## Maximum atomic spin moment and density of states near the Fermi level of point defects in crystals that contain oxygen

The table below lists the maximum atomic spin moment and density of states near the Fermi level of 9 point defects in crystals that contain oxygen, which I calculated with HSE06 in the unnamed plane-wave code. Before these runs, the structures had already been relaxed with r2SCAN.

| crystal | crystal structure | defect | max. spin moment of an atom (μB) | DOS within 0.4 eV of the Fermi level (states/eV per atom) |
|---|---|---|---|---|
| VO2 | P4_2/mnm | S-doped, cell of 24 atoms | 1.2 | 0.002 |
| Ni3O8 | R-3 | N-doped, cell of 33 atoms | 1.6 | 0.144 |
| CoPtO2 | R-3m | 14.3% Ni | 1.7 | 0.094 |
| Ba4LaRu3O12 | C2/m | Fe-doped, cell of 40 atoms | 1.8 | 0.015 |
| RuBi6O12 | R-3 | O vacancy (next to 2 Bi), cell of 37 atoms | 1.8 | 0.000 |
| CrAg2O2 | P-3m1 | Ag-on-Cr antisite, cell of 35 atoms | 2.4 | 0.146 |
| Sr2Fe2Se2OF2 | I4/mmm | Fe interstitial, cell of 37 atoms | 3.5 | 0.006 |
| Ba3FeBi2O9 | P-3m1 | O vacancy (next to 1 Fe), cell of 29 atoms | 4.0 | 0.026 |
| BaFeO3 | P6_3/mmc | Ru-doped, cell of 30 atoms | 4.1 | 0.135 |

Ru-doped BaFeO3 had the largest maximum atomic spin moment in the table (4.1 μB), and S-doped VO2 had the smallest maximum atomic spin moment (1.2 μB). I could not see any clear link between the density of states near the Fermi level and the maximum atomic spin moment in these results. For the 3 crystals that contain iron, the maximum atomic spin moment averaged 3.9 μB, compared with 1.8 μB for the remaining ones.